## Comparison of point defects in crystals that contain carbon by density of states near the Fermi level and change in volume per atom

We calculated the density of states near the Fermi level and change in volume per atom for 7 point defects in crystals that contain carbon using PBE in VASP, and the results are gathered in the table.

| crystal | crystal structure | defect | DOS within 0.4 eV of the Fermi level (states/eV per atom) | change in volume (%) |
|---|---|---|---|---|
| Ba3C | P6_3/mcm | 5.56% Zr | 0.954 | −3.6 |
| V2AlC | P6_3/mmc | 12.5% Zn | 0.574 | 0.0 |
| ZrNb3Si2C6 | P3m1 | 16.7% N | 0.429 | −1.7 |
| NbSiC2 | P3m1 | Ga-doped, cell of 36 atoms | 0.360 | 1.0 |
| HfNb3C4 | R-3m | Zr-doped, cell of 32 atoms | 0.336 | 0.2 |
| Ta3AlC2 | P6_3/mmc | 25% Fe | 0.316 | −1.1 |
| Hf2CN | P4/mmm | 25% S | 0.251 | 5.6 |

There is a general tendency for a higher density of states near the Fermi level to go with a smaller change in volume per atom. Do not expect it to hold for every pair. There are exceptions, Ga-doped NbSiC2 among them. Its density of states near the Fermi level (0.360 states/eV per atom) is higher than that of Ta3AlC2 with 25% Fe (0.316 states/eV per atom), while its change in volume per atom (1.0 %) is larger than that of Ta3AlC2 with 25% Fe (−1.1 %).